The table below lists the Debye temperature, Poisson's ratio, longitudinal speed of sound and density of 10 crystals that contain titanium, all calculated with PET-OMAD-S in UPET.

```
crystal         structure  elastic Debye temperature (K)  Poisson's ratio  longitudinal speed of sound (km/s)  density (g/cm³)
Ti2SiGe              C2/m                            356            0.365                                 5.7            5.485
ScTi7               P-6m2                            374            0.327                                 5.7            4.546
Ti4PdPt3Si2Sn2       Cmm2                            333            0.320                                 5.1            9.081
Ti3RuOs2            P-3m1                            419            0.283                                 5.6           12.128
Hf3Ti2WN6            C2/m                            530            0.281                                 6.3           11.850
Ti4NbN5              R-3m                            784            0.265                                 8.9            6.177
TiSi5N8             F-43m                            986            0.263                                10.8            4.065
TiSi                 Cmcm                            606            0.248                                 7.7            4.341
TiB12C2              R-3m                           1237            0.194                                12.0            2.920
Ti2TaB6              R-3m                            905            0.132                                 8.7            7.348
```

If the crystals are compared in pairs, the one with the higher Debye temperature mostly has the lower Poisson's ratio. An exception is found in Ti2SiGe and Ti4PdPt3Si2Sn2, where the crystal with the higher Debye temperature, Ti2SiGe (356 K against 333 K), has the higher Poisson's ratio, 0.365 against 0.320. The Poisson's ratio ranges from 0.132 for Ti2TaB6 to 0.365 for Ti2SiGe.